**Mean nearest-neighbour distance and maximum zone-centre phonon frequency without LO shift of crystals that contain oxygen**

We calculated the mean nearest-neighbour distance and maximum zone-centre phonon frequency without LO shift of 10 crystals that contain oxygen with SevenNet-l3i5. The calculations used SevenNet 0.13.0. The table gives the results.

```
crystal        structure  mean nearest-neighbour distance (Å)  max. phonon at Γ, no LO shift (cm⁻¹)
LiAlO2          P6_3/mmc                               1.8101                                962.35
Ta2CuO6          P-42_1m                               1.9363                                865.79
VAlCu4O6            F222                               1.9960                                570.87
SrAl2SnO6         P4/mmm                               2.0246                                794.96
LiHg3O2             R-3m                               2.0412                                744.28
Na3Ta2NbB2O12       Amm2                               1.8379                               1338.80
Ti2Al3N3O4         I-4m2                               1.9425                                941.89
ScMnBi2O6             R3                               2.1044                                586.18
CaLaScO4            I4mm                               2.0337                                687.43
Cr2GeO4           spinel                               2.0685                                594.07
```

ScMnBi2O6 has the largest mean nearest-neighbour distance, 2.1044 Å. LiAlO2 has the smallest mean nearest-neighbour distance, 1.8101 Å. The maximum zone-centre phonon frequency without LO shift largely runs against the mean nearest-neighbour distance. Crystals with a larger mean nearest-neighbour distance mostly show a lower maximum zone-centre phonon frequency without LO shift. Compare LiHg3O2 with VAlCu4O6. The mean nearest-neighbour distance of LiHg3O2 is larger, at 2.0412 Å against 1.9960 Å. But its maximum zone-centre phonon frequency without LO shift is higher, at 744.28 cm⁻¹ against 570.87 cm⁻¹.